**Density and mean nearest-neighbour distance of crystals of space group I4mm that contain nitrogen**

We calculated the density and mean nearest-neighbour distance of 12 crystals of space group I4mm that contain nitrogen with PET-OMat-S in UPET 0.3.1, and the results are listed below. Keep in mind that the mean atomic mass column is taken from the formula, not from the calculations.

| crystal | mean atomic mass (u) | density (g/cm³) | mean nearest-neighbour distance (Å) |
|---|---|---|---|
| ZrHfNbN3 | 67.44 | 9.608 | 2.2142 |
| HfTiSnN3 | 64.51 | 8.961 | 2.2197 |
| Nb3MoCN2 | 59.24 | 8.086 | 2.1421 |
| HfTiVN3 | 53.22 | 8.634 | 2.0744 |
| YGaInN3 | 52.58 | 6.802 | 2.1351 |
| Ti2TaC2N | 52.45 | 8.359 | 2.1279 |
| HfTi2CN2 | 52.37 | 8.183 | 2.1244 |
| YSc2In2N5 | 47.85 | 6.183 | 2.2835 |
| Sc2AlIn2N5 | 41.66 | 5.923 | 2.1554 |
| Ti2VMo2N5 | 40.86 | 7.002 | 2.0913 |
| ZrTi2N2O | 38.50 | 5.965 | 2.1275 |
| ZrTi2CN2 | 37.83 | 5.822 | 2.1219 |

Looking down the density column, the largest value belongs to ZrHfNbN3 (9.608 g/cm³) and the smallest to ZrTi2CN2 (5.822 g/cm³). If you sort the crystals by density, the mean atomic mass generally climbs along with it, if not at every single step. Not all crystals follow this pattern. The density is higher for Ti2TaC2N (8.359 g/cm³) than for Nb3MoCN2 (8.086 g/cm³), whereas the mean atomic mass of Ti2TaC2N (52.45 u) is lower than that of Nb3MoCN2 (59.24 u). Nb3MoCN2 is less dense than Ti2TaC2N even though its atoms are heavier. The reason is that they take up more room: the volume per atom is 12.17 Å³ for Nb3MoCN2 against 10.42 Å³ for Ti2TaC2N. Since density is the mean atomic mass divided by the volume per atom, the extra room more than makes up for the extra mass. HfTi2CN2 and YGaInN3 also go against the trend: HfTi2CN2 has the higher density (8.183 g/cm³ against 6.802 g/cm³), yet its mean atomic mass of 52.37 u is lower than the 52.58 u of YGaInN3. Although the atoms of YGaInN3 are heavier than those of HfTi2CN2, YGaInN3 is the less dense of the two. This is because each atom occupies more space, 12.84 Å³ compared with 10.63 Å³. Density is mean atomic mass over volume per atom, so the volume wins out here. If we split the table, the 4 crystals that contain hafnium come to a mean density of 8.847 g/cm³, against 6.768 g/cm³ for all others.